**The formation energy and density of crystals of three elements**

This table covers 8 crystals of three elements. The formation energy and density shown for each were computed with PBE, and the runs were done in the unnamed plane-wave code.

| crystal | structure | formation energy (eV/atom) | density (g/cm³) |
|---|---|---|---|
| Ti3Co2Si3 | Cmcm | -0.7722 | 5.252 |
| Mg3Cd2O5 | Immm | -1.9528 | 5.565 |
| AgNbO3 | Fd-3m | -1.7988 | 5.681 |
| ZnSnN2 | Pca2_1 | 0.1405 | 6.260 |
| Ni6Si2B | P-62m | -0.4770 | 7.482 |
| Zr3Ta3Sb2 | Pmm2 | -0.1927 | 10.882 |
| Co4PtGe | P-6m2 | 0.0349 | 11.157 |
| RuWN2 | P3m1 | 0.1915 | 12.696 |

Of all the crystals listed, RuWN2 has the highest formation energy (0.1915 eV/atom) and Mg3Cd2O5 the lowest (-1.9528 eV/atom). The formation energy and the density tend to move in the same direction here, so crystals with a higher formation energy generally have a higher density. One exception is ZnSnN2, with a formation energy of 0.1405 eV/atom and a density of 6.260 g/cm³, compared with Zr3Ta3Sb2, with a formation energy of -0.1927 eV/atom and a density of 10.882 g/cm³. Its formation energy is higher, but its density is lower.